Volume per atom and density for a set of crystals of three elements

For this exercise we computed the volume per atom and density of 7 crystals of three elements with CHGNet 0.3.0, using the chgnet package, and collected the results in the following table. Keep in mind that the mean atomic mass needs no calculation at all: the formula alone determines it.

```json
[
  {"crystal": "K5AuAs2", "structure": "P6_3/mmc", "volume per atom (Å³)": 35.2, "mean atomic mass (u)": 68, "density (g/cm³)": 3.20},
  {"crystal": "Zn2CdS3", "structure": "I-4m2", "volume per atom (Å³)": 22.1, "mean atomic mass (u)": 57, "density (g/cm³)": 4.25},
  {"crystal": "Sc3Se3N", "structure": "P-62m", "volume per atom (Å³)": 20.2, "mean atomic mass (u)": 55, "density (g/cm³)": 4.54},
  {"crystal": "Sc3CoC4", "structure": "Immm", "volume per atom (Å³)": 11.2, "mean atomic mass (u)": 30, "density (g/cm³)": 4.49},
  {"crystal": "ZrTiO4", "structure": "P4/nbm", "volume per atom (Å³)": 10.9, "mean atomic mass (u)": 34, "density (g/cm³)": 5.15},
  {"crystal": "W4MoN5", "structure": "Cm", "volume per atom (Å³)": 10.4, "mean atomic mass (u)": 90, "density (g/cm³)": 14.43},
  {"crystal": "FeNi2O3", "structure": "P-3m1", "volume per atom (Å³)": 9.7, "mean atomic mass (u)": 37, "density (g/cm³)": 6.28}
]
```

If you plot the volume per atom against the density, most points follow a falling trend, so a higher density usually means a smaller volume per atom. Not every pair follows the trend. Compare Sc3Se3N and Sc3CoC4: the density is 4.54 g/cm³ for Sc3Se3N and 4.49 g/cm³ for Sc3CoC4, while the volume per atom is 20.2 Å³ and 11.2 Å³, so here the volume per atom is larger for the crystal whose density is higher. The volume per atom is largest for K5AuAs2, at 35.2 Å³, and smallest for FeNi2O3, at 9.7 Å³.